## Calculated effective hole mass, band gap and volume per atom of crystals that contain gallium

What follows is a table of 13 crystals that contain gallium. The effective hole mass, band gap and volume per atom given for each were calculated in GPAW with WC.

| crystal | structure | hole mass (mₑ) | band gap (eV) | volume per atom (Å³) |
|---|---|---|---|---|
| GaAlSb2 | R3m | 0.1 | 0.315 | 28.819 |
| Ga5As4P | I-4 | 0.1 | 0.584 | 22.502 |
| AlGa4As5 | I-4 | 0.1 | 0.651 | 23.006 |
| Ga3As2P | P3m1 | 0.1 | 0.661 | 22.188 |
| Ga2In2AsP3 | Amm2 | 0.1 | 0.519 | 23.491 |
| ZnGaInTe4 | I-4 | 0.2 | 0.939 | 30.839 |
| AlGa3AsP3 | Cm | 0.2 | 1.358 | 21.139 |
| LiGaSe2 | I-42d | 0.4 | 2.059 | 23.318 |
| GaPSe2S2 | C2 | 0.6 | 1.452 | 23.769 |
| YGaO3 | cubic perovskite | 0.8 | 2.709 | 11.225 |
| LuGaO3 | cubic perovskite | 0.8 | 2.979 | 11.111 |
| YGaO3 | R-3c | 1.1 | 3.789 | 11.113 |
| Ga2O3 | R-3c | 1.4 | 2.444 | 9.963 |

On the whole, the band gap is larger where the effective hole mass is larger. This is a tendency, not a strict law. Ga2O3 is an exception: its effective hole mass is larger than that of LuGaO3 (1.4 mₑ against 0.8 mₑ), yet its band gap is smaller, 2.444 eV against 2.979 eV. Of all the crystals in the table, YGaO3 (R-3c) has the largest band gap, 3.789 eV, and GaAlSb2 the smallest, 0.315 eV. Averaged over the 4 crystals that contain oxygen, the band gap comes to 2.980 eV, compared with 0.949 eV for the rest. As a rule, WC gives band gaps smaller than those found in experiment.